# The Young's modulus, maximum zone-centre phonon frequency without LO shift, transverse speed of sound and mean nearest-neighbour distance of crystals of space group Imm2

This table gives the Young's modulus, maximum zone-centre phonon frequency without LO shift, transverse speed of sound and mean nearest-neighbour distance for 17 crystals of space group Imm2. The values come from calculations with SevenNet-0, done in SevenNet.

| crystal | Young's modulus (GPa) | max. phonon at Γ, no LO shift (cm⁻¹) | transverse speed of sound (km/s) | mean nearest-neighbour distance (Å) |
|---|---|---|---|---|
| FeCoPt | 128 | 197.7 | 1.871 | 2.560 |
| CoNiCu2 | 147 | 257.9 | 2.468 | 2.494 |
| In3SbAsP | 40 | 273.8 | 1.693 | 2.674 |
| In3Sb2P | 34 | 276.4 | 1.549 | 2.690 |
| VMo3Si4Ge4 | 153 | 295.5 | 2.798 | 2.628 |
| In5AsP4 | 69 | 326.4 | 2.374 | 2.580 |
| Ga5As4P | 73 | 326.6 | 2.400 | 2.447 |
| TaNb5As2P4 | 167 | 330.3 | 2.869 | 2.552 |
| Sc2Al2GaP5 | 47 | 382.1 | 2.515 | 2.411 |
| Al3As2P | 96 | 386.0 | 3.396 | 2.413 |
| TaMoN2 | 285 | 426.2 | 2.998 | 2.222 |
| ZrTiNbN3 | 250 | 461.6 | 3.670 | 2.196 |
| HfTaCrN3 | 92 | 487.0 | 1.642 | 2.120 |
| HfTiCrN3 | 229 | 506.0 | 3.117 | 2.087 |
| ZrTi2NbO8 | 201 | 647.4 | 3.986 | 1.986 |
| GaInCu2O4 | 99 | 712.4 | 2.425 | 1.915 |
| HfTiSiGeO8 | 291 | 819.8 | 4.299 | 1.866 |

Most crystals with a higher transverse speed of sound also have a higher Young's modulus. The rule is not strict. Sc2Al2GaP5 does not fit the pattern when set beside FeCoPt. Its transverse speed of sound is higher (2.515 km/s against 1.871 km/s). Its Young's modulus is lower (47 GPa against 128 GPa). The same holds for Al3As2P and VMo3Si4Ge4. The transverse speed of sound of Al3As2P is 3.396 km/s, and that of VMo3Si4Ge4 is 2.798 km/s. So Al3As2P has the higher transverse speed of sound. But the Young's modulus of Al3As2P is lower, with 96 GPa against 153 GPa. Of all crystals in the table, HfTiSiGeO8 has the highest Young's modulus, at 291 GPa. The lowest Young's modulus belongs to In3Sb2P, at 34 GPa. The 4 crystals that contain titanium have a mean Young's modulus of 243 GPa. For the others, the mean is 110 GPa.